## Calculated Poisson's ratio and mean nearest-neighbour distance of crystals of space group Fm-3m

Each of the 12 crystals of space group Fm-3m in this table comes with its Poisson's ratio and mean nearest-neighbour distance, as calculated with PBEsol in VASP.

| crystal | Poisson's ratio | mean nearest-neighbour distance (Å) |
|---|---|---|
| Ta3Au | 0.3766 | 2.8249 |
| Cu6AuPt | 0.3315 | 2.6089 |
| VW3 | 0.3105 | 2.6916 |
| Cs3Ba | 0.3046 | 4.9034 |
| CrW3 | 0.2993 | 2.6716 |
| Ba2BiPO6 | 0.2922 | 2.0315 |
| Rb3Bi | 0.2907 | 3.8600 |
| Na3Bi | 0.2872 | 3.2866 |
| K3Bi | 0.2769 | 3.7030 |
| Ba2ZrPdO6 | 0.2590 | 2.1802 |
| TiRh7 | 0.2531 | 2.6786 |
| BaCaHf2O6 | 0.2503 | 2.2257 |

Of all the crystals here, Ta3Au has the highest Poisson's ratio (0.3766) and BaCaHf2O6 the lowest (0.2503). Whatever the mean nearest-neighbour distance, the Poisson's ratio seems to go its own way in this table. Moving one element down its group gives Na3Bi 0.2872, K3Bi 0.2769, Rb3Bi 0.2907. The Poisson's ratio neither rises nor falls all the way.